## Crystals of space group I-4m2 that contain nitrogen: maximum zone-centre phonon frequency without LO shift, minimum optical phonon frequency and density

For this report I calculated the maximum zone-centre phonon frequency without LO shift, minimum optical phonon frequency and density of 10 crystals of space group I-4m2 that contain nitrogen, using PET-MAD-S 1.6 in UPET 0.3.1, and the results are gathered in the table below. The mean atomic mass was not calculated but simply worked out from each formula.

| crystal | mean atomic mass (u) | max. phonon at Γ, no LO shift (cm⁻¹) | min. optical phonon at Γ (cm⁻¹) | density (g/cm³) |
|---|---|---|---|---|
| LaSc2AlN4 | 38.98 | 632.55 | −303.7 | 5.059 |
| Sc2AlInN4 | 35.97 | 623.82 | −160.5 | 5.443 |
| W4SN | 130.24 | 429.59 | −114.2 | 15.657 |
| LiTa2BiN4 | 79.23 | 562.43 | −101.4 | 11.293 |
| HfSeSN2 | 63.51 | 678.43 | −82.1 | 6.761 |
| Au4NF | 136.81 | 459.08 | −65.1 | 13.380 |
| TiBN2Cl | 24.43 | 1585.96 | 119.6 | 3.346 |
| CaMgHN | 19.85 | 1039.05 | 135.3 | 2.489 |
| HfBN2Cl | 50.55 | 1707.03 | 150.6 | 6.189 |
| ZrBN2Cl | 33.10 | 1695.86 | 160.7 | 3.973 |

ZrBN2Cl comes out with the highest minimum optical phonon frequency in the table, 160.7 cm⁻¹, whilst LaSc2AlN4 has the lowest minimum optical phonon frequency, −303.7 cm⁻¹. Crystals whose minimum optical phonon frequency is higher mostly turn out to have a higher maximum zone-centre phonon frequency without LO shift as well. One exception concerns Au4NF and LaSc2AlN4. The minimum optical phonon frequency is higher for Au4NF (−65.1 cm⁻¹) than for LaSc2AlN4 (−303.7 cm⁻¹), while the maximum zone-centre phonon frequency without LO shift of Au4NF, at 459.08 cm⁻¹, is lower than that of LaSc2AlN4, at 632.55 cm⁻¹. Taking the 3 crystals that contain chlorine on their own gives a mean minimum optical phonon frequency of 143.6 cm⁻¹, while the rest of the table averages −98.8 cm⁻¹.

In the table above, a negative phonon frequency is used to denote an imaginary frequency, which indicates that the structure is not stable in this form. These results do not show whether all of the crystals can be made in practice, and some of them have only been proposed on paper.